For 7 crystals that contain sulfur, the table gives the bulk moduli as calculated in the unnamed code at the LDA level. Mean atomic masses need no calculation of the kind above. They are read off the chemical formula.

| crystal | structure | mean atomic mass (u) | bulk modulus (GPa) |
|---|---|---|---|
| PtSeS | P3m1 | 102.04 | 59 |
| ZrSiS | P4/nmm | 50.46 | 148 |
| KCSN | Pbcm | 24.29 | 24 |
| Rb2S | antifluorite | 67.67 | 21 |
| TiS | P-6m2 | 39.96 | 165 |
| PbS | Cmcm | 119.63 | 46 |
| SnS | F-43m | 75.38 | 40 |

The bulk modulus is highest for TiS, at 165 GPa, and lowest for Rb2S, at 21 GPa. No clear trend links the bulk modulus to the mean atomic mass across these crystals.